### Table of density and lattice parameter a: crystals of space group Fm-3m that contain oxygen

The table lists density and lattice parameter a for 13 crystals of space group Fm-3m that contain oxygen. All values were calculated with PET-MAD-S 1.6 in UPET 0.3.1.

<table>
<tr><th>crystal</th><th>density (g/cm³)</th><th>a (Å)</th></tr>
<tr><td>TaAuPb2O6</td><td>10.613</td><td>8.22</td></tr>
<tr><td>TiSnPb2O6</td><td>8.741</td><td>8.01</td></tr>
<tr><td>Ba2HfTiO6</td><td>7.286</td><td>8.16</td></tr>
<tr><td>PaBa2YO6</td><td>6.744</td><td>8.79</td></tr>
<tr><td>Sr2HfTiO6</td><td>6.410</td><td>8.02</td></tr>
<tr><td>Ba2LaNbO6</td><td>6.114</td><td>8.68</td></tr>
<tr><td>Ba2YNbO6</td><td>6.067</td><td>8.46</td></tr>
<tr><td>Ba2ScNbO6</td><td>6.040</td><td>8.24</td></tr>
<tr><td>K2TaNbO6</td><td>5.819</td><td>8.00</td></tr>
<tr><td>BaSrZr2O6</td><td>5.746</td><td>8.35</td></tr>
<tr><td>Sr2TiNbO6</td><td>5.447</td><td>7.95</td></tr>
<tr><td>Ca2ZrHfO6</td><td>5.403</td><td>8.18</td></tr>
<tr><td>NaLaZr2O6</td><td>5.239</td><td>8.23</td></tr>
</table>

Here the density varies without a clear connection to the lattice parameter a. PaBa2YO6 has the largest lattice parameter a in the table, 8.79 Å. Sr2TiNbO6 has the smallest, 7.95 Å. Some of these crystals exist only on paper. Calculations like these cannot tell which of them can be made.